**The Debye temperature, minimum optical phonon frequency, Poisson's ratio and maximum zone-centre phonon frequency without LO shift of crystals that contain platinum**

The table below collects the Debye temperature, minimum optical phonon frequency, Poisson's ratio and maximum zone-centre phonon frequency without LO shift of 8 crystals that contain platinum, all of them calculated with SevenNet-0 in SevenNet.

```
crystal             elastic Debye temperature (K)  min. optical phonon at Γ (cm⁻¹)  Poisson's ratio  max. phonon at Γ, no LO shift (cm⁻¹)
Fe2NiPt (Cmmm)                             313.31                               41             0.28                                   223
PtPb3Te2Se2 (Pm)                           127.06                               21             0.32                                   210
CoPdPt (P3m1)                              297.81                               64             0.32                                   232
AlPtMo6 (Pm-3)                             380.88                              110             0.35                                   256
Fe3Co4Ni4Pt (Pmm2)                         332.07                               67             0.36                                   249
CoNiPt (P3m1)                              339.13                               84             0.36                                   260
Ni2PtRu3 (Pmma)                            292.04                               46             0.39                                   239
Fe2NiPt (R-3m)                             262.92                               55             0.41                                   312
```

Of the crystals listed, Fe2NiPt (R-3m) has the highest Poisson's ratio, 0.41, and Fe2NiPt (Cmmm) the lowest, at 0.28. The maximum zone-centre phonon frequency without LO shift and the Poisson's ratio tend to go together: where the maximum zone-centre phonon frequency without LO shift is higher, the Poisson's ratio is mostly higher as well. A departure from this tendency is seen for AlPtMo6 and Ni2PtRu3. Of the two, AlPtMo6 has the higher maximum zone-centre phonon frequency without LO shift, 256 cm⁻¹ compared with 239 cm⁻¹, whereas its Poisson's ratio, 0.35, is lower than the 0.39 of Ni2PtRu3.